Calculated values of the maximum atomic spin moment, mean nearest-neighbour distance and band gap are reported for 13 crystals that contain oxygen. VASP 6.6.1 was used throughout, with PBE as the method. The mean atomic mass in the table is not a result of the calculations but follows directly from the chemical formula.

```
crystal	structure	max. spin moment of an atom (μB)	mean nearest-neighbour distance (Å)	band gap (eV)	mean atomic mass (u)
SrFeSO	Pmmm	2.9	2.279	0.000	47.9
Nd2VCrO6	P4/mmm	3.2	2.080	0.000	48.7
NdClO	Cmme	2.8	2.604	0.520	65.2
LaGdSO2	P3m1	6.8	2.466	2.418	72.0
V2HgP4O14	P-1	1.4	1.621	0.000	31.0
Ni2CuO3	Cmmm	1.5	2.070	0.000	38.2
ZrHfV2O8	C222	1.0	1.970	0.000	41.6
ZnCuO2	P3m1	0.4	1.970	0.000	40.2
KNiP3O9	R3	1.7	1.659	1.810	23.9
CoSnO3	R-3	2.6	2.060	0.000	45.1
HfNiO3	R-3	1.6	2.047	1.341	57.0
CaCu3Os4O12	Im-3	0.5	2.021	0.000	59.2
BaCaMn2O6	P4/mmm	2.7	2.085	0.000	38.3
```

Crystals with a larger mean nearest-neighbour distance tend to have a larger maximum atomic spin moment as well. Contrary to this tendency, CaCu3Os4O12 has a larger mean nearest-neighbour distance than KNiP3O9 (2.021 Å against 1.659 Å), while its maximum atomic spin moment is smaller (0.5 μB against 1.7 μB). Among the crystals considered, NdClO has the largest mean nearest-neighbour distance, at 2.604 Å, while the smallest mean nearest-neighbour distance, 1.621 Å, is obtained for V2HgP4O14.